The table below lists the volume per atom and band gap of 9 crystals that contain oxygen, calculated with r2SCAN+rVV10 in the unnamed plane-wave code. The mean atomic mass is obtained from the composition and does not depend on the calculations.

| crystal | structure | volume per atom (Å³) | band gap (eV) | mean atomic mass (u) |
|---|---|---|---|---|
| Ba3BPO3 | P6_3/mmc | 22.038 | 1.68 | 63 |
| Si3CO8 | P3m1 | 14.967 | 5.70 | 19 |
| Sr2ZrPbO6 | P4mm | 14.620 | 1.36 | 57 |
| HfTiSn2O6 | Pmm2 | 13.365 | 1.76 | 56 |
| TaPb2BiO6 | P4/mmm | 15.064 | 0.00 | 90 |
| BaSr5GaBiO2 | P4/mmm | 27.428 | 0.00 | 89 |
| Ba2TiTaO6 | Fm-3m | 13.166 | 0.00 | 60 |
| InHO2 | Pmn2_1 | 9.930 | 2.58 | 37 |
| CaCo2O4 | Cmcm | 9.345 | 0.79 | 32 |

A higher mean atomic mass mostly goes together with a smaller band gap in this table. The tendency does not hold for Ba3BPO3 and CaCo2O4: with 63 u the mean atomic mass of Ba3BPO3 is higher than the 32 u of CaCo2O4, while the band gap of Ba3BPO3, 1.68 eV, is larger than that of CaCo2O4, 0.79 eV.